## Calculated maximum zone-centre phonon frequency without LO shift, minimum optical phonon frequency and lattice parameter a for crystals of the Cu3Au type that contain platinum

Below are 8 crystals of the Cu3Au type that contain platinum with their maximum zone-centre phonon frequency without LO shift, minimum optical phonon frequency and lattice parameter a. All values were calculated in LAMMPS at the EAM level.

```
crystal  max. phonon at Γ, no LO shift (cm⁻¹)  min. optical phonon at Γ (cm⁻¹)  a (Å)
Au3Pt                                   130.9                             78.5   4.10
TiPt3                                   240.0                             92.2   3.96
Ag3Pt                                   192.7                            103.0   3.99
AgPt3                                   188.1                            103.6   3.92
Pd3Pt                                   210.7                            121.3   3.88
Cu3Pt                                   272.2                            143.0   3.61
Fe3Pt                                   262.2                            144.6   3.63
Ni3Pt                                   286.5                            153.7   3.58
```

The maximum zone-centre phonon frequency without LO shift broadly runs against the lattice parameter a: a larger lattice parameter a usually comes with a lower maximum zone-centre phonon frequency without LO shift. TiPt3 goes against this: its lattice parameter a is larger than that of AgPt3 (3.96 Å against 3.92 Å), yet its maximum zone-centre phonon frequency without LO shift of 240.0 cm⁻¹ is higher than the 188.1 cm⁻¹ of AgPt3. Ni3Pt has the highest maximum zone-centre phonon frequency without LO shift, at 286.5 cm⁻¹. Au3Pt has the lowest, at 130.9 cm⁻¹. Replacing one element by the next one down its group lowers the maximum zone-centre phonon frequency without LO shift each time: Cu3Pt 272.2 cm⁻¹, Ag3Pt 192.7 cm⁻¹, Au3Pt 130.9 cm⁻¹.